This table holds calculated band gap on the k-point mesh, maximum atomic spin moment and formation energy for 16 crystals of space group P2 that contain oxygen. The method was PBE+U, and the program was VASP. Gaps under 0.1 eV are given as zero. Unlike the other columns, mean atomic mass is taken from the formula, not calculated.

| crystal | mean atomic mass (u) | gap on the k-point mesh (eV) | max. spin moment of an atom (μB) | formation energy (eV/atom) |
|---|---|---|---|---|
| LiCr3O6 | 25.9 | 0.59 | 2.9 | -2.104 |
| V2Al2Fe2O9 | 27.4 | 1.86 | 4.3 | -2.353 |
| V3WP4O20 | 27.9 | 0.00 | 0.6 | -2.468 |
| Li4TaFe3O8 | 31.5 | 2.13 | 4.3 | -2.267 |
| Li4MnTe3O12 | 32.9 | 0.71 | 3.1 | -1.844 |
| Nb2VZnO8 | 35.8 | 1.52 | 1.0 | -2.662 |
| LiVTe3O12 | 37.2 | 1.49 | 0.0 | -1.641 |
| NaMn6TlO12 | 37.4 | 0.31 | 3.9 | -1.843 |
| ZrNb2NiO8 | 38.6 | 2.86 | 1.8 | -2.958 |
| ZrNb2CoO8 | 38.7 | 2.55 | 2.7 | -2.971 |
| MnAgGe2O6 | 40.4 | 0.29 | 4.0 | -1.668 |
| VAgTe3O12 | 43.2 | 0.00 | 0.0 | -1.418 |
| VAl7Bi4O18 | 45.5 | 1.69 | 1.9 | -2.782 |
| HfNb2NiO8 | 45.9 | 2.91 | 1.8 | -2.991 |
| ZrTa2NiO8 | 53.3 | 3.53 | 1.8 | -3.148 |
| Ga7NiBi4O18 | 55.7 | 0.57 | 1.2 | -1.956 |

Where the formation energy is higher, the band gap on the k-point mesh is mostly smaller. The tendency fails for LiVTe3O12 and V3WP4O20: formation energy -1.641 eV/atom against -2.468 eV/atom, band gap on the k-point mesh 1.49 eV against 0.00 eV. The crystal with the higher formation energy, LiVTe3O12, has the larger band gap on the k-point mesh.